# Calculated maximum atomic spin moment, mean nearest-neighbour distance and density for crystals of space group Pm-3m

For 18 crystals of space group Pm-3m, the maximum atomic spin moment, mean nearest-neighbour distance and density were calculated with PBEsol, using VASP. The results are collected in the table that follows. The column for mean atomic mass stands apart from the others, since it is obtained from the formula alone.

```
crystal	mean atomic mass (u)	max. spin moment of an atom (μB)	mean nearest-neighbour distance (Å)	density (g/cm³)
GdNi3B	68.8	6.8	2.159	9.013
Sc3MnS4	39.8	3.9	2.564	3.914
Fe4P	50.9	3.2	2.211	6.205
NdNi3C	66.5	2.9	2.147	8.853
NdRh3B	92.8	2.8	2.265	10.524
Fe13Sn3	67.6	2.6	2.466	8.959
Er3AlN	108.6	2.6	2.555	8.572
Fe3PdN	57.6	2.5	2.057	8.719
Fe13Ge3	59.0	2.4	2.426	8.784
Fe3NiP	51.4	2.2	2.210	6.282
Mn3CuC	48.1	2.1	2.043	7.431
CoNi3Pt8	149.6	2.0	2.461	16.250
Pr3InN	110.3	2.0	2.626	8.023
Mn3CuN	48.5	1.6	2.014	7.816
GaFe3B	49.6	1.5	2.047	7.625
VCo3N	48.3	1.2	2.003	7.927
TiV3Co8Sn4	71.7	1.0	2.572	9.032
CoNi3W8	142.1	0.9	2.467	15.161
```

Within this set, maximum atomic spin moment and density vary without an evident link. A mean maximum atomic spin moment of 1.3 μB is found for the 4 entries that contain cobalt, compared with 2.8 μB for the rest. The largest maximum atomic spin moment in the table belongs to GdNi3B (6.8 μB), the smallest to CoNi3W8 (0.9 μB).